Data set: germanium-doped crystals and their density of states near the Fermi level, substitution energy and change in volume per atom

This exercise uses calculated data for 7 germanium-doped crystals. The table gives density of states near the Fermi level, substitution energy and change in volume per atom, obtained with HSE06 in the unnamed code.

| crystal | crystal structure | defect | DOS within 0.4 eV of the Fermi level (states/eV per atom) | substitution energy (eV) | change in volume (%) |
|---|---|---|---|---|---|
| AlB2 | P6/mmm | Ge-doped, cell of 24 atoms | 0.106 | 2.6 | 2.77 |
| TaNb3Al12 | P2/m | Ge-doped, cell of 32 atoms | 0.148 | 0.7 | -0.02 |
| WSi2 | I4/mmm | Ge-doped, cell of 27 atoms | 0.184 | 5.9 | 2.11 |
| Nb2C | CdI2 type | Ge-doped, cell of 27 atoms | 0.351 | 4.3 | 3.73 |
| InP | rock salt | Ge-doped, cell of 32 atoms | 0.370 | 0.8 | 1.01 |
| V2GaC | P6_3/mmc | Ge-doped, cell of 32 atoms | 0.398 | 0.1 | -0.25 |
| Ir | fcc | Ge-doped, cell of 27 atoms | 0.671 | 0.5 | 0.09 |

There is a general trend between the substitution energy and the change in volume per atom. It is not strict, but a higher substitution energy mostly means a larger change in volume per atom. Ge-doped TaNb3Al12 and Ge-doped Ir run against this tendency. Although Ge-doped TaNb3Al12 has the higher substitution energy (0.7 eV, compared with 0.5 eV for Ge-doped Ir), its change in volume per atom of -0.02 % is smaller than the 0.09 % of Ge-doped Ir. Every defect in this exercise is neutral. The defect energies are taken relative to the pure elements.